The table below lists the density of states near the Fermi level and maximum atomic spin moment of 14 point defects in crystals that contain cobalt, as calculated with PBEsol in VASP.

\begin{tabular}{lrrrr}
\hline
crystal & crystal structure & defect & DOS within 0.4 eV of the Fermi level (states/eV per atom) & max. spin moment of an atom (μB) \\
\hline
MnCoNi6 & P4/mmm & Ni vacancy (next to 4 Mn and 8 Ni), cell of 31 atoms & 1.2 & 3.35 \\
NbCoCu & Imma & 25\% Mn & 1.1 & 3.12 \\
MnCo4Ni3 & P-4m2 & Ni vacancy (next to 8 Co, 2 Mn and 2 Ni), cell of 31 atoms & 1.3 & 2.87 \\
FeCo4Ni4 & I4/mmm & Pd-doped, cell of 27 atoms & 1.1 & 2.61 \\
Fe4CoNi2Pt & P4/mmm & Ga-doped, cell of 32 atoms & 0.9 & 2.57 \\
CrCo2Si & Heusler & Nb-doped, cell of 32 atoms & 0.7 & 2.13 \\
CoNiPd & P-3m1 & 12.5\% Zn & 1.3 & 1.80 \\
Ca2Co2O5 & Pbam & Zn-doped, cell of 36 atoms & 0.6 & 1.80 \\
Co2NiCu & Pmm2 & 25\% Pt & 1.1 & 1.68 \\
Co2AuSn & P-6m2 & 12.5\% Pd & 1.1 & 1.20 \\
CoS2 & Pa-3 & Cl-doped, cell of 24 atoms & 0.6 & 0.79 \\
CaCo2As2 & I4/mmm & 25\% Cu & 0.6 & 0.74 \\
TiAlCo2 & Heusler & Ir-doped, cell of 32 atoms & 0.6 & 0.63 \\
Al4CoNi3 & Pmmm & 16.7\% Ag & 0.5 & 0.23 \\
\hline
\end{tabular}

The largest maximum atomic spin moment in the table belongs to the Ni vacancy in MnCoNi6 (3.35 μB), the smallest to Al4CoNi3 with 16.7% Ag (0.23 μB). Crystals with a larger maximum atomic spin moment tend, on the whole, to have a higher density of states near the Fermi level as well. One departure from this pattern concerns NbCoCu with 25% Mn and CoNiPd with 12.5% Zn. The maximum atomic spin moment of NbCoCu with 25% Mn is larger (3.12 μB against 1.80 μB), while its density of states near the Fermi level is lower (1.1 states/eV per atom against 1.3 states/eV per atom). Nb-doped CrCo2Si is a further exception when compared with Co2AuSn with 12.5% Pd. Its maximum atomic spin moment is larger (2.13 μB, compared with 1.20 μB for Co2AuSn with 12.5% Pd), whereas its density of states near the Fermi level is lower (0.7 states/eV per atom, compared with 1.1 states/eV per atom).